Calculations with LDA in GPAW gave the volumes per atom of 8 crystals of two elements, which the table reports. The mean atomic mass requires no calculation. It is fixed by the formula.

| crystal | volume per atom (Å³) | mean atomic mass (u) |
|---|---|---|
| WC (WC type) | 10.08 | 97.93 |
| ScF3 (ReO3 type) | 15.40 | 25.49 |
| MoS2 (P-3m1) | 16.38 | 53.36 |
| YbAl3 (Cu3Au type) | 17.90 | 63.50 |
| NbW (rock salt) | 18.03 | 138.37 |
| DyS (rock salt) | 20.03 | 97.28 |
| ErSi (Cmcm) | 20.52 | 97.67 |
| ZrS2 (CdI2 type) | 20.97 | 51.78 |

In the table, the volume per atom of ZrS2 (20.97 Å³) is the largest, and that of WC (10.08 Å³) the smallest. Ordering the crystals by volume per atom gives no recognisable order in the mean atomic mass. YbAl3 and NbW have nearly the same volume per atom (17.90 Å³ and 18.03 Å³) but clearly different mean atomic masses (63.50 u and 138.37 u).